**Table of distance to the site's neighbours, change in volume per atom and density of states near the Fermi level for point defects in crystals that contain gallium**

Each row of the table is one of 15 point defects in crystals that contain gallium. The columns give distance to the site's neighbours, change in volume per atom and density of states near the Fermi level, calculated with r2SCAN and the program GPAW.

| crystal | crystal structure | defect | mean distance to neighbours (Å) | change in volume (%) | DOS within 0.4 eV of the Fermi level (states/eV per atom) |
|---|---|---|---|---|---|
| Ga3PN2 | P6_3mc | 25% C | 2.014 | 1.04 | 0.1 |
| GaFe3 | Cu3Au type | Zn-doped, cell of 32 atoms | 2.578 | -0.02 | 0.5 |
| LiGa2Ni | Heusler | Ru-doped, cell of 32 atoms | 2.579 | 1.26 | 0.3 |
| Ga2Cu | P4/mmm | 6.25% Si | 2.641 | -0.25 | 0.2 |
| Li8AlGa3Rh4 | P-43m | Cd-doped, cell of 32 atoms | 2.692 | 1.98 | 0.3 |
| Nb3Ga2 | P4/mbm | Ta-doped, cell of 30 atoms | 2.729 | -0.08 | 0.4 |
| YTi2Ga4 | I4/mmm | 25% Si | 2.754 | -2.42 | 0.6 |
| Li2GaAu | F-43m | Cd-doped, cell of 32 atoms | 2.792 | 1.78 | 0.3 |
| NbGa3 | I4/mmm | 20% Mo | 2.801 | -0.93 | 0.2 |
| Zr2Ga | I4/mcm | 25% Ge | 2.834 | -0.52 | 0.8 |
| ZrGa3 | I4/mmm | 16.7% Al | 2.903 | -0.07 | 0.3 |
| Li2Ga | Cmcm | Hg-doped, cell of 36 atoms | 2.935 | 1.15 | 0.2 |
| Nb3Ga | Pm-3n | 25% Cd | 2.975 | 1.88 | 1.2 |
| GaIn2Te3 | P-3m1 | 25% Sn | 3.144 | 1.51 | 0.4 |
| BaMg14Ga | Amm2 | 7.14% Sn | 3.245 | 0.03 | 0.4 |

Look at the column for the change in volume per atom. Its largest entry, 1.98 %, is that of Cd-doped Li8AlGa3Rh4. Its smallest entry, -2.42 %, is that of YTi2Ga4 with 25% Si. Now we compare the change in volume per atom with the distance to the site's neighbours. In this table, no clear relation between them can be seen. Some crystals here contain lithium, namely 4 of them. Their change in volume per atom averages 1.54 %. The rest average 0.02 %.